**Densities of states near the Fermi level of crystals of three elements**

The densities of states near the Fermi level shown here were calculated for 6 crystals of three elements with VASP 6.6.1 at the BLYP level. Before these calculations, the structures were relaxed with PBE. The mean atomic mass needs no calculation, since it follows from each formula.

```
crystal          DOS within 0.2 eV of the Fermi level (states/eV per atom)  mean atomic mass (u)
ScBN2 (C2/m)                                                         0.106                 20.95
NbSi4C5 (I-4m2)                                                      0.340                 26.53
Ti2SiGe (P2/m)                                                       0.591                 49.11
TiRuC (P-62m)                                                        0.633                 53.65
HfRuC (P-62m)                                                        0.472                 97.19
TiTa3Ru4 (Cmmm)                                                      0.988                124.37
```

TiTa3Ru4 and ScBN2 mark the two ends of the range in density of states near the Fermi level, with 0.988 states/eV per atom and 0.106 states/eV per atom. Crystals with higher mean atomic masses mostly have higher densities of states near the Fermi level as well.

Compare HfRuC and Ti2SiGe. With 97.19 u, the mean atomic mass of HfRuC is higher than the 49.11 u of Ti2SiGe, yet its density of states near the Fermi level, 0.472 states/eV per atom, is lower than 0.591 states/eV per atom. Averaged over the 3 crystals that contain titanium, the density of states near the Fermi level is 0.737 states/eV per atom. For the remaining crystals it is 0.306 states/eV per atom.